Below are the minimum optical phonon frequency and elastic constant C33 for 6 crystals of space group P-3m1. I obtained every value from SevenNet-0 calculations run in SevenNet.

| crystal | min. optical phonon at Γ (cm⁻¹) | C33 (GPa) |
|---|---|---|
| ZnSn2Te3 | -39 | 65.74 |
| HfTiIn2Si2 | 18 | 184.80 |
| LaAl2Pb2 | 46 | 68.45 |
| Ni3IrSi2 | 67 | 306.84 |
| LuYAl2O6 | 93 | 275.63 |
| ZrMoN2 | 96 | 732.75 |

I see a general tendency for a higher minimum optical phonon frequency to go with a higher elastic constant C33. The trend fails for LaAl2Pb2 and HfTiIn2Si2. LaAl2Pb2 leads in minimum optical phonon frequency, 46 cm⁻¹ to 18 cm⁻¹, and yet its elastic constant C33 of 68.45 GPa is lower than the 184.80 GPa of HfTiIn2Si2. Among these results, ZnSn2Te3 has the lowest minimum optical phonon frequency (-39 cm⁻¹) and ZrMoN2 the highest minimum optical phonon frequency (96 cm⁻¹). In the table of phonon frequencies, I list imaginary frequencies as negative numbers. A negative entry therefore means that the structure is not stable in this form.